### Point defects in crystals that contain zirconium, calculated distance to the site's neighbours, change in volume per atom and density of states near the Fermi level

The table below lists the distance to the site's neighbours, change in volume per atom and density of states near the Fermi level of 9 point defects in crystals that contain zirconium, calculated with r2SCAN in VASP.

| crystal | crystal structure | defect | mean distance to neighbours (Å) | change in volume (%) | DOS within 0.4 eV of the Fermi level (states/eV per atom) |
|---|---|---|---|---|---|
| Zr3Ta3Al2C4 | P-3m1 | 25% N | 2.272 | -1.331 | 0.318 |
| Zr | hcp | Na-doped, cell of 36 atoms | 3.238 | 0.128 | 0.976 |
| ZrMo2 | cubic Laves | 25% Hf | 3.176 | -0.460 | 0.560 |
| ZrRuP | Pnma | 25% Hf | 2.847 | -0.646 | 0.506 |
| Zr2HfTiSi4 | Pm | 25% Ta | 2.707 | -2.190 | 0.328 |
| ZrNbCN | P3m1 | 11.1% O | 2.328 | 0.075 | 0.250 |
| ZrHfTiN3 | P3m1 | 8.33% P | 2.424 | 4.628 | 0.357 |
| ZrHf4N5 | I4/m | 6.67% Cl | 2.522 | 3.341 | 0.316 |
| Zr3Sn | Pm-3n | Ge-doped, cell of 32 atoms | 3.076 | -1.015 | 1.208 |

The highest density of states near the Fermi level in the table was found for Ge-doped Zr3Sn, at 1.208 states/eV per atom. The lowest density of states near the Fermi level was that of ZrNbCN with 11.1% O, at 0.250 states/eV per atom. As a tendency, a higher density of states near the Fermi level went with a larger distance to the site's neighbours in this table. The trend did not hold for Zr3Ta3Al2C4 with 25% N and ZrNbCN with 11.1% O: Zr3Ta3Al2C4 with 25% N had the higher density of states near the Fermi level (0.318 states/eV per atom, against 0.250 states/eV per atom for ZrNbCN with 11.1% O), but its distance to the site's neighbours, 2.272 Å, was smaller than that of ZrNbCN with 11.1% O, 2.328 Å. The mean density of states near the Fermi level was 0.308 states/eV per atom among the 3 crystals that contain nitrogen and 0.649 states/eV per atom among the rest.